**Lattice parameter a and effective electron mass of crystals of space group F-43m that contain oxygen**

The table covers 20 crystals of space group F-43m that contain oxygen. Its columns give the lattice parameter a and effective electron mass, computed with PBEsol in VASP.

| crystal | a (Å) | electron mass (mₑ) |
|---|---|---|
| Mg4TeO7 | 8.5998 | 0.287 |
| HgSO4 | 8.4144 | 0.439 |
| BaNaRePbO6 | 8.2074 | 0.835 |
| SnSiO4 | 8.1323 | 0.475 |
| BaNaTiBiO6 | 8.1187 | 0.348 |
| MgAl4CoO8 | 8.0963 | 2.862 |
| RbCaHfNbO6 | 8.0892 | 0.484 |
| KCaHfNbO6 | 8.0504 | 0.480 |
| NaSrHfNbO6 | 8.0469 | 0.480 |
| CaTaBiO6 | 8.0288 | 0.283 |
| BaSrMgTeO6 | 8.0153 | 0.353 |
| KLaZrTiO6 | 8.0025 | 0.582 |
| CaZrTiPbO6 | 7.9954 | 0.631 |
| KLaHfTiO6 | 7.9672 | 0.601 |
| KLiTaNbO6 | 7.9178 | 0.387 |
| BaTaAlPbO6 | 7.8992 | 0.419 |
| BaNaSrClO6 | 7.8946 | 0.519 |
| BaSeO4 | 7.5818 | 0.423 |
| GeCO4 | 7.1079 | 0.580 |
| SiCO4 | 6.8477 | 0.639 |

Sorting by effective electron mass does not sort by lattice parameter a. In this set they seem unrelated. Of all the crystals here, Mg4TeO7 has the largest lattice parameter a: 8.5998 Å. At the other end sits SiCO4, with 6.8477 Å.

A calculation cannot show that a crystal can be made. Some of those listed exist only on paper.